# Table of formation energy and volume per atom for crystals that contain gallium

The values of formation energy and volume per atom in this table are calculated, not measured. They come from SCAN+rVV10 runs in VASP for 8 crystals that contain gallium.

```
crystal,structure,formation energy (eV/atom),volume per atom (Å³)
AlGaO3,Cmc2_1,-2.67,9.71
AlGa2InO6,Cm,-2.27,10.85
LaYGa2O6,R32,-3.06,11.34
GaInO3,Cmc2_1,-1.93,12.25
Ga3InAs4,P-43m,-0.32,23.89
AlGaIn4As6,P3m1,-0.32,26.20
GaGeTe3,P-31m,-0.09,29.86
Ga2Te5,I4/m,-0.23,31.29
```

Where the formation energy is higher, the volume per atom is mostly larger too. AlGaO3 and LaYGa2O6 do not fit the tendency. The formation energy is -2.67 eV/atom for AlGaO3 and -3.06 eV/atom for LaYGa2O6. The volume per atom is 9.71 Å³ for AlGaO3 and 11.34 Å³ for LaYGa2O6, so the volume per atom of AlGaO3 is smaller. The formation energy is highest for GaGeTe3, with -0.09 eV/atom. It is lowest for LaYGa2O6, with -3.06 eV/atom. The mean formation energy is -2.48 eV/atom for the 4 crystals that contain oxygen. It is -0.24 eV/atom for the remaining ones.